Crystals of space group P6/mmm and their formation energy and volume per atom

We calculated the formation energy and volume per atom of 16 crystals of space group P6/mmm. The method was PET-OMat-S. The calculations ran in UPET 0.3.1. Note the difference between the columns. The mean atomic mass follows from the formula, not from the calculations.

| crystal | formation energy (eV/atom) | mean atomic mass (u) | volume per atom (Å³) |
|---|---|---|---|
| Mg2ReB6 | -0.08 | 33.30 | 9.19 |
| ScNi3B2 | -0.50 | 40.44 | 10.45 |
| Co6MoSi6 | -0.46 | 47.54 | 11.68 |
| Ni6MoSi6 | -0.45 | 47.43 | 11.87 |
| ScCo3P2 | -0.75 | 47.28 | 12.49 |
| ScZn3C2 | 0.70 | 44.19 | 12.50 |
| CoSi2 | 0.31 | 38.37 | 12.79 |
| PrRh3C2 | -0.01 | 78.94 | 13.20 |
| LuCo5 | -0.13 | 78.27 | 13.36 |
| LaNi5 | -0.28 | 72.06 | 14.20 |
| TmCo3Ag2 | 0.08 | 93.58 | 16.12 |
| HfMn6Sn6 | -0.08 | 93.88 | 17.52 |
| LuMn6Sn6 | -0.15 | 93.60 | 17.76 |
| FeNiSn2 | -0.12 | 87.99 | 17.81 |
| LaYRu6Sn4 | -0.13 | 109.09 | 20.00 |
| Al2InBi3 | 0.22 | 132.62 | 28.31 |

Crystals with a higher mean atomic mass mostly have a larger volume per atom as well. Compare Co6MoSi6 with CoSi2. Co6MoSi6 has a mean atomic mass of 47.54 u, CoSi2 one of 38.37 u. Still, Co6MoSi6 has a smaller volume per atom, with 11.68 Å³ against 12.79 Å³. No crystal in the table has a volume per atom above that of Al2InBi3, which is 28.31 Å³. No crystal has one below that of Mg2ReB6, which is 9.19 Å³.